In this experiment 15 gallium-doped crystals were calculated with PBE in VASP, and their maximum gap near the Fermi level and distance to the site's neighbours are set out below.

| crystal | crystal structure | defect | max. gap near the Fermi level (eV) | mean distance to neighbours (Å) |
|---|---|---|---|---|
| SiO2 | C2 | Ga-doped, cell of 24 atoms | 5.12 | 1.844 |
| TiO2 | Fd-3m | Ga-doped, cell of 24 atoms | 3.36 | 1.842 |
| Li2Al3AgO6 | C2/m | Ga-doped, cell of 36 atoms | 2.26 | 2.019 |
| Si2GeSnO8 | Cmm2 | Ga-doped, cell of 24 atoms | 2.02 | 1.982 |
| AlCuO2 | P6_3/mmc | Ga-doped, cell of 32 atoms | 1.69 | 1.992 |
| Na2ZnGeO4 | C2/m | Ga-doped, cell of 32 atoms | 1.60 | 2.060 |
| MgZn5O6 | P31m | Ga-doped, cell of 36 atoms | 1.01 | 1.908 |
| SiGe2Sn3N8 | Imm2 | Ga-doped, cell of 28 atoms | 0.76 | 2.133 |
| HfNiSi | I-4m2 | Ga-doped, −0.75% biaxial strain in the (001) plane, cell of 24 atoms | 0.56 | 2.545 |
| Al2InN3 | P3m1 | Ga-doped, cell of 36 atoms | 0.56 | 2.013 |
| Cd2HgS3 | P3m1 | Ga-doped, cell of 24 atoms | 0.45 | 2.361 |
| Si7Ge3 | R3m | Ga-doped, cell of 30 atoms | 0.30 | 2.433 |
| HgTe | P3_221 | Ga-doped, cell of 24 atoms | 0.24 | 2.676 |
| ZnHgS2 | P3m1 | Ga-doped, cell of 36 atoms | 0.24 | 2.433 |
| Cd3HgSe2S2 | Pm | Ga-doped, cell of 32 atoms | 0.22 | 2.403 |

Sorting the table by maximum gap near the Fermi level shows the distance to the site's neighbours decreasing for the most part. An exception is Ga-doped Li2Al3AgO6: its maximum gap near the Fermi level is larger than that of Ga-doped MgZn5O6 (2.26 eV against 1.01 eV), yet its distance to the site's neighbours is larger (2.019 Å against 1.908 Å). The 7 crystals that contain oxygen have a mean maximum gap near the Fermi level of 2.44 eV, the remainder one of 0.42 eV. No crystal in the table exceeds Ga-doped SiO2 in maximum gap near the Fermi level (5.12 eV), and none falls below Ga-doped Cd3HgSe2S2 (0.22 eV).